## Maximum atomic spin moment, degree of spin polarisation near the Fermi level and density of states near the Fermi level of crystals that contain manganese

The maximum atomic spin moment, degree of spin polarisation near the Fermi level and density of states near the Fermi level of 15 crystals that contain manganese were calculated with r2SCAN in the unnamed plane-wave code and are tabulated below. The crystal structures were relaxed beforehand with PBEsol. Mean atomic mass is fixed by the formula and needs no calculation.

```
crystal     structure  max. spin moment of an atom (μB)  mean atomic mass (u)  degree of spin polarisation (%)  DOS within 0.2 eV of the Fermi level (states/eV per atom)
ScMnBC           P4mm                               2.2                    31                             9.17                                                       0.35
MnCoSeC        Pmn2_1                               2.4                    51                            55.06                                                       0.38
MnFe2           P-3m1                               2.5                    56                            46.83                                                       0.82
Mn6GaSn         P-6m2                               2.5                    65                            18.54                                                       0.82
MnFe2NiB2        Fmm2                               2.6                    41                            10.68                                                       0.55
Ba2VMnO6         Pmm2                               3.1                    48                            88.90                                                       0.14
Mn2ZnCoGe2      P-6m2                               3.3                    63                            18.87                                                       0.52
Mn2CoRuGe2      P-6m2                               3.4                    69                             3.54                                                       0.56
MnGaNi2        I4/mmm                               3.5                    61                             2.05                                                       0.38
Mn2CoRhGe2      P-6m2                               3.5                    69                            19.52                                                       0.53
MnFeNi5Pt        Immm                               3.6                    75                            35.72                                                       0.46
NbMnSn2          P2_1                               3.6                    96                            15.84                                                       0.59
MnFeNiPt         P4mm                               3.7                    91                            45.98                                                       0.57
LaMnZn2        P4/mmm                               3.8                    81                             3.42                                                       0.67
MnGaCu2Te4        I-4                               4.1                    95                            94.72                                                       0.30
```

The maximum atomic spin moment broadly follows the mean atomic mass: crystals whose mean atomic mass is higher mostly have a larger maximum atomic spin moment. The tendency does not hold for Mn6GaSn and Ba2VMnO6: the mean atomic mass of Mn6GaSn is higher (65 u against 48 u), while its maximum atomic spin moment is smaller (2.5 μB against 3.1 μB). MnGaCu2Te4 has the largest maximum atomic spin moment in the table, at 4.1 μB, and ScMnBC the smallest, at 2.2 μB.

Some of these crystals exist only on paper, and calculations of this kind cannot show whether all of them can be made.